For 19 crystals of three elements, the longitudinal speed of sound and bulk modulus were obtained from PBE+D3(BJ) calculations carried out in CP2K, and the results are compiled below.

```
crystal                    longitudinal speed of sound (km/s)  bulk modulus (GPa)
InAlSb2 (I-42d)                                          4.03                  48
Cd4Te3Se (P-43m)                                         3.20                  42
InAlSb2 (P3m1)                                           3.98                  47
Ca2LiGa (Heusler)                                        4.94                  31
GeSn4C3 (P-43m)                                          5.18                  89
Al4Sb3As (P-43m)                                         4.93                  57
AlInP2 (R3m)                                             5.85                  76
AlInBi2 (P3m1)                                           3.07                  39
SnSeS (Imma)                                             3.77                  38
MgSnO3 (R-3)                                             6.68                 139
Ca2LiTl (Heusler)                                        3.65                  30
CsPbI3 (cubic perovskite)                                2.46                  18
In3SbP2 (Imm2)                                           4.21                  55
RbBiO2 (R-3m)                                            4.12                  70
Cd4TeSe3 (P-43m)                                         3.38                  46
KBiO3 (cubic perovskite)                                 5.27                  84
SrSnO3 (cubic perovskite)                                6.48                 134
ZnSnO3 (R32)                                             5.83                 151
CdSnAs2 (I-42d)                                          3.86                  52
```

With 151 GPa, the bulk modulus of ZnSnO3 is the highest in the set. The lowest bulk modulus, 18 GPa, is calculated for CsPbI3. In most cases, the longitudinal speed of sound is higher where the bulk modulus is higher.

One counterexample is found in CdSnAs2, whose bulk modulus is higher than that of Ca2LiGa (52 GPa against 31 GPa) while its longitudinal speed of sound is lower (3.86 km/s against 4.94 km/s). When the crystals are divided according to whether they contain oxygen, mean bulk moduli of 116 GPa (for the 5 that do) and 48 GPa (for the others) are obtained.